### Band gap and mean nearest-neighbour distance of films that contain yttrium: calculated values

The following table presents the band gap and mean nearest-neighbour distance of 9 films that contain yttrium, as calculated with PBEsol using Quantum ESPRESSO.

| crystal | crystal structure | film | band gap (eV) | mean nearest-neighbour distance (Å) |
|---|---|---|---|---|
| Y2Si2O7(010) | P2_1/c | 5.4 Å | 3.76 | 1.7318 |
| Y2AlGaN4(010) | Cm | 3.5 Å | 1.78 | 1.8979 |
| LaYO3(010) | C2/m | 3.8 Å | 2.85 | 2.1830 |
| Y2Sc3N5(100) | C2/m | 19.0 Å | 0.31 | 2.2004 |
| YVRu2(110) | P4/mmm | 8.7 Å | 0.00 | 2.5433 |
| YTeF(11-20) | R-3m | 6.1 Å | 1.07 | 2.5511 |
| YP(001) | rock salt | 5.6 Å | 0.00 | 2.7549 |
| YSc2(11-20) | R-3m | 8.4 Å | 0.00 | 3.1408 |
| La2Y(10-10) | – | 10 Å, Y at the surface | 0.00 | 3.4627 |

The band gap and the mean nearest-neighbour distance vary largely in opposite directions: a larger band gap usually coincides with a smaller mean nearest-neighbour distance. One deviation concerns LaYO3(010) and Y2AlGaN4(010). The band gap is larger for LaYO3(010), at 2.85 eV against 1.78 eV, but the mean nearest-neighbour distance of LaYO3(010), 2.1830 Å, is larger than that of Y2AlGaN4(010), 1.8979 Å.